## Calculated mean nearest-neighbour distance, electron affinity and minimum direct gap of films that contain boron

We calculated the mean nearest-neighbour distance, electron affinity and minimum direct gap of 14 films that contain boron. The method was LDA, and the program was CP2K 2026.2.

```
crystal             crystal structure                   film  mean nearest-neighbour distance (Å)  electron affinity (eV)  minimum direct gap (eV)
ScBSe3(100)                     I-4m2                  3.6 Å                               2.1329                     4.8                      0.4
Al2In2BAs5(010)                    Cm                  7.9 Å                               2.3083                     4.4                      0.9
Ga2BSb2As(100)                   Imm2                  4.0 Å                               2.2056                     4.0                      1.0
AlBSb2(11-20)                     R3m                  4.0 Å                               2.2802                     4.2                      1.2
BAs(110)                  zinc blende                 11.8 Å                               2.0217                     5.1                      1.2
B6P(0001)                        R-3m                  7.9 Å                               1.7121                     4.4                      1.2
AlBBiAs(11-20)                    R3m                  3.9 Å                               2.1590                     4.0                      1.3
BP(110)                   zinc blende                  9.6 Å                               1.9105                     5.3                      1.4
AlGaB2N4(11-20)                  P3m1                  4.3 Å                               1.5691                     3.7                      1.5
Al3InBAs5(11-20)                  R3m                  3.9 Å                               2.2808                     3.9                      1.6
Al5Ga3B2N10(11-20)                  –  8 Å, B at the surface                               1.7251                     3.3                      2.2
BSbO4(100)                        I-4                 12.0 Å                               1.5249                     4.3                      2.4
B3AsN2(100)                      Imm2                  5.7 Å                               1.5180                     3.5                      2.5
AlB2N3(010)                        Cm                  7.9 Å                               1.5156                     2.8                      2.5
```

Al2In2BAs5(010) has the largest mean nearest-neighbour distance in the table, 2.3083 Å. AlB2N3(010) has the smallest, 1.5156 Å. In most cases, a crystal with a larger mean nearest-neighbour distance has a smaller minimum direct gap. This is a tendency, not a law. Compare Al3InBAs5(11-20) and BAs(110): mean nearest-neighbour distance 2.2808 Å and 2.0217 Å, minimum direct gap 1.6 eV and 1.2 eV. Here the crystal with the larger mean nearest-neighbour distance has the larger minimum direct gap, against the trend.